For each of 10 crystals of space group Cmm2, we calculated the minimum direct gap, shear modulus and transverse speed of sound with PBEsol, using GPAW.

| crystal | minimum direct gap (eV) | shear modulus (GPa) | transverse speed of sound (km/s) |
|---|---|---|---|
| Zr2GeSnO8 | 2.51 | 99 | 4.095 |
| Hf2GeSnO8 | 2.44 | 104 | 3.605 |
| Si2GeSnO8 | 2.38 | 145 | 5.094 |
| MgZn3Se2S2 | 1.73 | 26 | 2.471 |
| Ti2GeSnO8 | 1.58 | 107 | 4.446 |
| Zn3PbSe2S2 | 1.54 | 13 | 1.524 |
| Zn3CdSe2S2 | 1.21 | 26 | 2.301 |
| Li3NbTe2S2 | 1.18 | 5 | 1.310 |
| TaCu3As2I2 | 0.81 | 19 | 1.706 |
| Al3GaSb2As2 | 0.48 | 34 | 2.785 |

There is a general trend for the shear modulus and the transverse speed of sound to rise together, although it does not hold for every crystal. Compare Hf2GeSnO8 and Zr2GeSnO8. The shear modulus of Hf2GeSnO8 (104 GPa) is higher than that of Zr2GeSnO8 (99 GPa), but the transverse speed of sound of Hf2GeSnO8 (3.605 km/s) is lower than that of Zr2GeSnO8 (4.095 km/s). Si2GeSnO8 has the highest shear modulus in the set, at 145 GPa, while the lowest shear modulus belongs to Li3NbTe2S2, at 5 GPa. These results say nothing about whether each crystal can be made, and some of them exist only on paper.